Calculations with PBE+D3(BJ) in SIESTA supply the volumes per atom of 17 crystals that contain silicon, which the following table sets side by side. We take the mean atomic mass straight from each formula rather than from the calculations.

| crystal | structure | volume per atom (Å³) | mean atomic mass (u) |
|---|---|---|---|
| SrSiGePbO6 | Pmmm | 10.91 | 49 |
| SrGaSiH | P3m1 | 18.38 | 47 |
| SiSnC2 | P3m1 | 13.31 | 43 |
| Si2GeSn3N8 | Pm | 13.94 | 43 |
| Cd2SiGeO6 | R3 | 11.14 | 42 |
| In2Si2O7 | C2/m | 12.32 | 36 |
| Mg6SiGe2 | Immm | 21.18 | 35 |
| GeSiC2 | P3m1 | 11.26 | 31 |
| SiS2 | Ibam | 22.91 | 31 |
| CaCdSi2O6 | C2/c | 12.22 | 30 |
| ZnSiN2 | Pna2_1 | 10.32 | 30 |
| Si3P4 | P6_3/m | 21.40 | 30 |
| Si2GeO6 | C222 | 14.69 | 25 |
| SiC | P3m1 | 10.43 | 20 |
| SiC | P6_3mc | 10.44 | 20 |
| SiO2 | P6_222 | 13.85 | 20 |
| Mg2SiH2O5 | Imm2 | 11.64 | 16 |

This set of crystals reveals no clear connection between the mean atomic mass and the volume per atom.